Computed formation energies across crystals of four elements

For this screening we calculated the formation energies of 10 crystals of four elements using LDA as implemented in GPAW, and the results are collected in the table. The mean atomic mass listed for each crystal is fixed by its formula and is not an outcome of the calculations.

```
crystal             formation energy (eV/atom)  mean atomic mass (u)
Cd2Hg2SeS3 (Pmm2)                        −0.46                100.14
TaNbH2O6 (R32)                           −2.35                 37.19
Ta6AlSiB4 (C2/m)                         −0.47                 98.67
LuYAl2O6 (I-42m)                         −3.64                 41.38
BaSr2Ti3O9 (P-3m1)                       −3.51                 40.01
TaNbNi12Mo2 (Pmm2)                       −0.27                 73.13
NaBiSeS (I4_1md)                         −0.76                 85.75
TaNbCu2O6 (R-3)                          −2.28                 49.69
Zr2Pt2SiGe3 (Pmm2)                       −0.67                102.32
Mg2ZrSnO6 (Fm-3m)                        −2.36                 35.45
```

As a rule, though not without exceptions, a crystal with a higher formation energy in this table also has a higher mean atomic mass. Compare TaNbNi12Mo2 with Zr2Pt2SiGe3: the formation energy is higher for TaNbNi12Mo2 (−0.27 eV/atom against −0.67 eV/atom), while the mean atomic mass is lower (73.13 u against 102.32 u). The same happens with TaNbH2O6 and LuYAl2O6. Although TaNbH2O6 has the higher formation energy of the two (−2.35 eV/atom versus −3.64 eV/atom), its mean atomic mass is lower, with 37.19 u for TaNbH2O6 against 41.38 u for LuYAl2O6. Splitting the table helps here: crystals that contain oxygen (5 of them) average −2.83 eV/atom in formation energy, the remaining ones −0.53 eV/atom. The highest formation energy belongs to TaNbNi12Mo2 and the lowest formation energy to LuYAl2O6, with −0.27 eV/atom and −3.64 eV/atom respectively.